**Volume per atom, Fermi velocity and density across crystals that contain nitrogen**

We ran PBE+rVV10L calculations in VASP on 16 crystals that contain nitrogen, and the table shows the resulting volume per atom, Fermi velocity and density. Note on the columns: the mean atomic mass follows from the formula alone and does not depend on the calculations.

| crystal | structure | volume per atom (Å³) | mean Fermi velocity (×10⁵ m/s) | mean atomic mass (u) | density (g/cm³) |
|---|---|---|---|---|---|
| HfN | rock salt | 11.58 | 10.773 | 96.25 | 13.796 |
| WMoN2 | P-3m1 | 10.10 | 7.187 | 76.95 | 12.650 |
| TaMoN2 | Pmm2 | 10.50 | 4.360 | 76.23 | 12.056 |
| ZrWN2 | R-3m | 10.99 | 6.038 | 75.77 | 11.445 |
| TaNbN2 | P-6m2 | 10.67 | 4.334 | 75.47 | 11.742 |
| HfNbCN | P4/mmm | 11.53 | 7.609 | 74.35 | 10.706 |
| VWN2 | Pmm2 | 9.48 | 3.836 | 65.70 | 11.505 |
| MoN | NiAs type | 10.00 | 6.899 | 54.98 | 9.126 |
| MoN | zinc blende | 12.46 | 3.886 | 54.98 | 7.329 |
| MoN | I4/mmm | 11.71 | 4.676 | 54.98 | 7.794 |
| MoN | WC type | 10.12 | 6.186 | 54.98 | 9.017 |
| ZrMoN2 | R-3m | 11.00 | 4.800 | 53.80 | 8.118 |
| NbN | zinc blende | 13.66 | 3.757 | 53.46 | 6.496 |
| ZrN | rock salt | 12.06 | 10.137 | 52.62 | 7.246 |
| TiNbCN | P4/mmm | 10.56 | 6.982 | 41.70 | 6.559 |
| TiN | rock salt | 9.52 | 7.093 | 30.94 | 5.395 |

The density does not follow the Fermi velocity in any recognisable pattern across this set. The highest Fermi velocity in the table belongs to HfN (10.773 ×10⁵ m/s), and the lowest to NbN (3.757 ×10⁵ m/s).